This table contains net spin moment per atom and degree of spin polarisation near the Fermi level of 8 crystals that contain nitrogen. The values come from LDA calculations run in GPAW. All structures were first relaxed with PBE and then used as input.

| crystal | structure | net moment per atom (μB) | degree of spin polarisation (%) |
|---|---|---|---|
| NbCrN2 | P3m1 | 0.32 | 12.3 |
| CrMoN2 | P4/mmm | 0.50 | 13.5 |
| HfCrN2 | P4/mmm | 0.70 | 15.8 |
| TiCrN2 | P4/mmm | 0.60 | 17.2 |
| ZrHfCr2N4 | Cmmm | 0.71 | 17.4 |
| ZrCrN2 | P4/mmm | 0.71 | 21.7 |
| Mn3GaN | Pm-3m | 0.57 | 25.7 |
| Co4N | Pm-3m | 1.22 | 76.8 |

Co4N has the highest degree of spin polarisation near the Fermi level, at 76.8 %. NbCrN2 has the lowest, at 12.3 %. The data show a tendency for net spin moment per atom to increase with degree of spin polarisation near the Fermi level: entries with a higher degree of spin polarisation near the Fermi level mostly have a larger net spin moment per atom.

Compared with HfCrN2, Mn3GaN has a higher degree of spin polarisation near the Fermi level (25.7 % against 15.8 %) but a smaller net spin moment per atom (0.57 μB against 0.70 μB), contrary to the tendency. Along the series TiCrN2 17.2 %, ZrCrN2 21.7 %, HfCrN2 15.8 %, where one element moves down its group, the degree of spin polarisation near the Fermi level does not change in one direction throughout.